The following table contains the maximum shift of a host atom and outward shift of the neighbours of 13 copper vacancies in crystals that contain oxygen. All values are calculated, using SevenNet-0 in SevenNet.

```json
[
  {"crystal": "CuBiSeO", "crystal structure": "P4/nmm", "defect": "Cu vacancy, cell of 31 atoms", "max. shift of a host atom (Å)": 0.07, "mean outward shift of neighbours (Å)": 0.0},
  {"crystal": "GaInCu2O4", "crystal structure": "C2/m", "defect": "Cu vacancy, cell of 31 atoms", "max. shift of a host atom (Å)": 0.12, "mean outward shift of neighbours (Å)": 0.0},
  {"crystal": "CuRhO2", "crystal structure": "R-3m", "defect": "Cu vacancy, +3% biaxial strain in the (0001) plane, cell of 27 atoms", "max. shift of a host atom (Å)": 0.12, "mean outward shift of neighbours (Å)": 0.1},
  {"crystal": "AlIn2Cu3O6", "crystal structure": "C2/m", "defect": "Cu vacancy (4-fold site), cell of 35 atoms", "max. shift of a host atom (Å)": 0.09, "mean outward shift of neighbours (Å)": 0.1},
  {"crystal": "Cu4O3", "crystal structure": "I4_1/amd", "defect": "Cu vacancy (2-fold site), cell of 27 atoms", "max. shift of a host atom (Å)": 0.12, "mean outward shift of neighbours (Å)": 0.1},
  {"crystal": "Sr2CuAsO6", "crystal structure": "Fm-3m", "defect": "Cu vacancy, cell of 39 atoms", "max. shift of a host atom (Å)": 0.10, "mean outward shift of neighbours (Å)": 0.1},
  {"crystal": "InCuO2", "crystal structure": "P6_3/mmc", "defect": "Cu vacancy, cell of 31 atoms", "max. shift of a host atom (Å)": 0.23, "mean outward shift of neighbours (Å)": 0.1},
  {"crystal": "BaYCu2O5", "crystal structure": "P4/mmm", "defect": "Cu vacancy, cell of 35 atoms", "max. shift of a host atom (Å)": 0.24, "mean outward shift of neighbours (Å)": 0.1},
  {"crystal": "Mg3CuO4", "crystal structure": "Pm-3m", "defect": "Cu vacancy, cell of 31 atoms", "max. shift of a host atom (Å)": 0.18, "mean outward shift of neighbours (Å)": 0.2},
  {"crystal": "CuO", "crystal structure": "P4_2/mmc", "defect": "Cu vacancy, cell of 31 atoms", "max. shift of a host atom (Å)": 0.20, "mean outward shift of neighbours (Å)": 0.2},
  {"crystal": "LaCuO2", "crystal structure": "R-3m", "defect": "Cu vacancy, cell of 31 atoms", "max. shift of a host atom (Å)": 0.23, "mean outward shift of neighbours (Å)": 0.2},
  {"crystal": "Ba2NaCu2AgO4", "crystal structure": "P-1", "defect": "Cu vacancy (8-fold site), cell of 29 atoms", "max. shift of a host atom (Å)": 0.70, "mean outward shift of neighbours (Å)": 0.2},
  {"crystal": "Na6CuAuO4", "crystal structure": "Cmmm", "defect": "Cu vacancy, cell of 47 atoms", "max. shift of a host atom (Å)": 0.27, "mean outward shift of neighbours (Å)": 0.3}
]
```

There is a general tendency for the maximum shift of a host atom to be larger in crystals whose outward shift of the neighbours is larger. The tendency does not hold for the Cu vacancy in Mg3CuO4 and the Cu vacancy in BaYCu2O5. Although the outward shift of the neighbours of the Cu vacancy in Mg3CuO4 is larger (0.2 Å, compared with 0.1 Å), its maximum shift of a host atom of 0.18 Å is smaller than the 0.24 Å of the Cu vacancy in BaYCu2O5. The largest maximum shift of a host atom in the table belongs to the Cu vacancy in Ba2NaCu2AgO4, at 0.70 Å. The smallest belongs to the Cu vacancy in CuBiSeO, at 0.07 Å.